# Volume per atom, elastic constant C13 and density of crystals of space group P3m1

The table lists the volume per atom, elastic constant C13 and density of 13 crystals of space group P3m1. All values were calculated with PW91 in SIESTA.

```
crystal   volume per atom (Å³)  C13 (GPa)  density (g/cm³)
MgCdTe2                 35.850       24.9              4.5
Cd3TeSeS                30.574       33.5              5.2
GaAlSb2                 30.342       20.0              4.7
HgCdSe2                 29.555       39.0              6.6
Mg3TeSeS                28.429       27.7              3.0
SiSn                    28.300       24.9              4.3
Cd2SeS                  27.370       41.1              5.1
CdHgS2                  25.932       46.7              6.0
MgSnN2                  14.840       62.0              4.8
Si2PbC3                 13.245       47.7              6.3
MgGeN2                  12.596       53.6              4.1
Si2SnC3                 12.592       53.7              4.6
GaAlN2                  11.288       85.7              4.6
```

- GaAlN2 has the highest elastic constant C13 here, 85.7 GPa. GaAlSb2 has the lowest, 20.0 GPa.
- Crystals with a higher elastic constant C13 mostly have a smaller volume per atom. This is a tendency, not a strict rule.
- An exception appears with Cd3TeSeS and SiSn. Of the two, Cd3TeSeS has the higher elastic constant C13: 33.5 GPa versus 24.9 GPa. Its volume per atom, however, is larger: 30.574 Å³ versus 28.300 Å³.

With PW91, calculated volumes usually exceed measured ones a little. The densities are then a little too low.